## Minimum direct gap and mean nearest-neighbour distance of crystals that contain nitrogen

For 12 crystals that contain nitrogen we calculated the minimum direct gap and mean nearest-neighbour distance with revPBE+D3(BJ), using CP2K. The results are collected in the table below.

| crystal | structure | minimum direct gap (eV) | mean nearest-neighbour distance (Å) |
|---|---|---|---|
| BN | zinc blende | 8.878 | 1.56 |
| Si2N2O | Cmc2_1 | 5.500 | 1.67 |
| BN | rock salt | 5.898 | 1.73 |
| BN | NiAs type | 5.334 | 1.74 |
| AlN | P6_3/mmc | 3.741 | 1.88 |
| GaInN2 | R3m | 0.202 | 2.01 |
| Al6As2PN3 | Cm | 0.432 | 2.02 |
| AlN | WC type | 1.696 | 2.05 |
| GaAlN2 | P4/mmm | 2.415 | 2.06 |
| GaN | rock salt | 2.712 | 2.12 |
| Sn3N4 | Fd-3m | 0.471 | 2.13 |
| AlIn2N3 | P-3m1 | 1.147 | 2.20 |

A larger mean nearest-neighbour distance is, on the whole, accompanied by a smaller minimum direct gap. GaN and GaInN2 depart from this pattern: with 2.12 Å against 2.01 Å, GaN has the larger mean nearest-neighbour distance, yet its minimum direct gap of 2.712 eV is larger than the 0.202 eV found for GaInN2.

A further exception is GaAlN2: its mean nearest-neighbour distance of 2.06 Å is larger than that of Al6As2PN3 (2.02 Å), yet its minimum direct gap, 2.415 eV, is larger than the 0.432 eV found for Al6As2PN3. BN (zinc blende) shows the largest minimum direct gap (8.878 eV) and GaInN2 the smallest (0.202 eV).